## Computed bulk modulus, longitudinal speed of sound, electronic permittivity and shear modulus of selected crystals that contain silver

This table gives the bulk modulus, longitudinal speed of sound, electronic permittivity and shear modulus of 15 crystals that contain silver, as obtained from PBEsol calculations carried out in the unnamed code.

| crystal | structure | bulk modulus (GPa) | longitudinal speed of sound (km/s) | electronic relative permittivity | shear modulus (GPa) |
|---|---|---|---|---|---|
| Zn2AlAgSe2S2 | Fmm2 | 70 | 4.7 | 6.8 | 25.4 |
| BeAg2GeS4 | I-4 | 76 | 4.8 | 7.8 | 24.0 |
| Sc2CuAgS4 | I-42m | 72 | 4.8 | 7.8 | 10.0 |
| LiAgCl2 | Pmmn | 43 | 3.8 | 4.1 | 12.7 |
| AlGaAg2S4 | I-4 | 74 | 4.8 | 6.8 | 21.5 |
| NaCdAgSiS4 | I-4 | 53 | 4.5 | 5.5 | 15.0 |
| Ag2AsPN4 | I-4 | 171 | 6.1 | 6.9 | 60.8 |
| Cs2Ag4IBrCl4 | Pm | 10 | 1.8 | 3.6 | 4.0 |
| TaAgO3 | R-3c | 197 | 5.6 | 6.9 | 72.3 |
| NaLiAg2Cl4 | Pmm2 | 40 | 3.7 | 3.9 | 12.3 |
| AlAgSiS4 | I-4 | 43 | 4.6 | 5.7 | 19.7 |
| LiAl2AgS4 | I-4 | 59 | 5.4 | 5.2 | 22.0 |
| AlAgSiTe4 | I-4 | 34 | 3.3 | 10.7 | 19.3 |
| NaAgCl2 | Pmmm | 37 | 3.6 | 3.8 | 11.2 |
| CsAg2BrCl2 | P2_1/m | 9 | 1.8 | 3.5 | 4.6 |

At the two ends of the range in electronic permittivity are AlAgSiTe4, with 10.7, and CsAg2BrCl2, with 3.5. Looking down the table, one sees that the bulk modulus mostly follows the electronic permittivity: crystals with a higher electronic permittivity usually have a higher bulk modulus. AlAgSiTe4 is an exception to this trend: its electronic permittivity is higher than that of LiAl2AgS4 (10.7 against 5.2), yet its bulk modulus is lower (34 GPa against 59 GPa). AlGaAg2S4 and TaAgO3 have nearly the same electronic permittivity (6.8 and 6.9), but their bulk modulus differs clearly: 74 GPa for AlGaAg2S4 and 197 GPa for TaAgO3.